## The Young's modulus and maximum zone-centre phonon frequency without LO shift of crystals of space group R-3m

We calculated the Young's modulus and maximum zone-centre phonon frequency without LO shift of 18 crystals of space group R-3m with PET-OMAD-S, using UPET 0.3.1, and collect the results here.

| crystal | Young's modulus (GPa) | max. phonon at Γ, no LO shift (cm⁻¹) |
|---|---|---|
| Hf2AgN3 | 210.71 | 689 |
| HfTa4C5 | 420.00 | 689 |
| CuScO2 | 89.24 | 687 |
| TaNb4C5 | 356.01 | 668 |
| NaTaN2 | 227.06 | 664 |
| VAuO2 | 64.74 | 644 |
| Ti4NbN5 | 393.94 | 616 |
| TaNb4N5 | 400.01 | 606 |
| PtSn3S8 | 59.35 | 327 |
| MgPb3S4 | 68.43 | 278 |
| CaPbS2 | 82.97 | 254 |
| NbMo | 118.71 | 225 |
| Zn3In2 | 37.06 | 203 |
| Ba2PI | 34.60 | 199 |
| Sr2Zn4InTl | 42.20 | 162 |
| CdPbSe2 | 63.07 | 157 |
| AgInTe2 | 54.29 | 124 |
| CsBiTe2 | 30.07 | 122 |

Crystals with a higher Young's modulus mostly have a higher maximum zone-centre phonon frequency without LO shift as well, though the trend is not strict. Compare TaNb4N5 and CuScO2. The Young's modulus is higher for TaNb4N5 (400.01 GPa against 89.24 GPa), but the maximum zone-centre phonon frequency without LO shift of TaNb4N5 is lower (606 cm⁻¹ against 687 cm⁻¹), contrary to the trend. A second exception is NbMo against VAuO2: NbMo has the higher Young's modulus (118.71 GPa against 64.74 GPa), yet its maximum zone-centre phonon frequency without LO shift of 225 cm⁻¹ is lower than the 644 cm⁻¹ of VAuO2. The 4 crystals that contain tantalum have a mean maximum zone-centre phonon frequency without LO shift of 657 cm⁻¹, and the others one of 335 cm⁻¹.